I used MACE 0.3.16 with MACE-MPA-0+D3(BJ) to calculate the formation energies of the 7 crystals that contain tellurium in this table. The mean atomic mass in the table is not a calculated result. It follows from the formula.

| crystal | mean atomic mass (u) | formation energy (eV/atom) |
|---|---|---|
| InTe (C2/m) | 121 | −0.2585 |
| InTe (R3m) | 121 | −0.2717 |
| WTeS (R3m) | 114 | −0.4444 |
| WTeS (P1) | 114 | −0.4496 |
| In2TeSe (Pmn2_1) | 109 | −0.3826 |
| ZnCd3TeSe2S (Cm) | 90 | −0.5477 |
| ZnBe3Te2SeS (Cm) | 57 | −0.5300 |

- As a rule in this table, a higher formation energy goes together with a higher mean atomic mass.
- One pair that does not fit is In2TeSe (formation energy −0.3826 eV/atom, mean atomic mass 109 u) and WTeS (P1) (formation energy −0.4496 eV/atom, mean atomic mass 114 u). The formation energy of In2TeSe is higher, and still its mean atomic mass is lower.
- Of all entries, InTe (C2/m) comes out with the highest formation energy (−0.2585 eV/atom). The lowest formation energy is that of ZnCd3TeSe2S, at −0.5477 eV/atom.